Calculated defect formation energy and maximum shift of a host atom of point defects in crystals that contain palladium

I ran PBE calculations in VASP 6.6.1 for 14 point defects in crystals that contain palladium. The table gives the resulting defect formation energy and maximum shift of a host atom for each of them.

```
crystal   crystal structure                                                      defect  defect formation energy (eV)  max. shift of a host atom (Å)
Pd3Sn            Cu3Au type                           Sn interstitial, cell of 33 atoms                           6.4                          0.655
PdAs2                  Pa-3                           Pd interstitial, cell of 25 atoms                           2.8                          1.006
PdO                P4_2/mmc                            O interstitial, cell of 33 atoms                           2.8                          0.262
Al3Pd4Si                 R3  Pd vacancy (next to 5 Al, 6 Pd and 2 Si), cell of 31 atoms                           2.0                          0.118
Li2AlPd               F-43m                         Li-on-Pd antisite, cell of 32 atoms                           1.8                          0.118
PdRuSi4                R-3m                                Ru vacancy, cell of 23 atoms                           1.6                          1.395
PdIr2                I4/mmm                                Pd vacancy, cell of 26 atoms                           1.6                          0.117
FePd                   R-3m                                Fe vacancy, cell of 31 atoms                           1.3                          0.056
PdPt                 P4/mmm                                Pt vacancy, cell of 31 atoms                           1.2                          0.067
BaPd2As2             I4/mmm                            B interstitial, cell of 26 atoms                           1.2                          0.508
Pd3Pt            Cu3Au type                                Pd vacancy, cell of 31 atoms                           1.1                          0.073
Pd2Pt                 P-3m1        Pd vacancy (next to 6 Pd and 6 Pt), cell of 23 atoms                           0.9                          0.063
Ni3Pd            Cu3Au type                         Pd-on-Ni antisite, cell of 32 atoms                           0.2                          0.057
PdPt2             CdI2 type                         Pd-on-Pt antisite, cell of 27 atoms                          -0.1                          0.007
```

I see a tendency for maximum shift of a host atom and defect formation energy to go up together, with some exceptions. Not every pair fits. The defect formation energy of the Ru vacancy in PdRuSi4 is lower than that of the O interstitial in PdO (1.6 eV against 2.8 eV), although the maximum shift of a host atom of the Ru vacancy in PdRuSi4 is larger (1.395 Å against 0.262 Å).